The following data cover 17 films with (110) faces. For each, the table gives the surface energy and mean nearest-neighbour distance, calculated with EAM in LAMMPS 22 Jul 2025.

| crystal | crystal structure | film | surface energy (J/m²) | mean nearest-neighbour distance (Å) |
|---|---|---|---|---|
| Fe2CoNi(110) | Pmmm | 4.1 Å | 1.6 | 2.411 |
| Fe2Co2NiPt(110) | P4/mmm | 6.1 Å | 2.1 | 2.431 |
| CoCu3(110) | Fm-3m | 6.1 Å | 1.6 | 2.469 |
| Fe(110) | bcc | 8.0 Å | 1.7 | 2.470 |
| Co2Cu(110) | I4/mmm | 9.0 Å | 1.9 | 2.487 |
| NiCu(110) | P4/mmm | 7.0 Å | 1.7 | 2.498 |
| CoNiPd(110) | I4mm | 5.5 Å | 1.8 | 2.500 |
| CoNiPdPt(110) | P4mm | 7.5 Å | 2.1 | 2.568 |
| FePt(110) | P4/mmm | 7.6 Å | 2.7 | 2.577 |
| V(110) | bcc | 12.7 Å | 2.1 | 2.595 |
| WMo(110) | Cmme | 9.0 Å | 2.8 | 2.678 |
| W(110) | bcc | 6.8 Å | 2.3 | 2.679 |
| WMo2(110) | I4/mmm | 6.6 Å | 2.3 | 2.705 |
| TiTa4Mo5(110) | P4/mmm | 9.0 Å | 2.1 | 2.743 |
| Ta(110) | bcc | 11.7 Å | 2.0 | 2.799 |
| TiAu4(110) | I4/m | 13.7 Å | 1.2 | 2.803 |
| Al(110) | fcc | 11.4 Å | 1.0 | 2.819 |

The surface energy ranges from 1.0 J/m² for Al(110) to 2.8 J/m² for WMo(110). In this table the mean nearest-neighbour distance and the surface energy show no clear relation to each other. The mean nearest-neighbour distance hardly differs between Ta(110) and TiAu4(110), at 2.799 Å and 2.803 Å. Their surface energies, 2.0 J/m² and 1.2 J/m², differ clearly. Averaged over the 3 crystals that contain tungsten, the surface energy is 2.5 J/m², compared with 1.8 J/m² for the rest.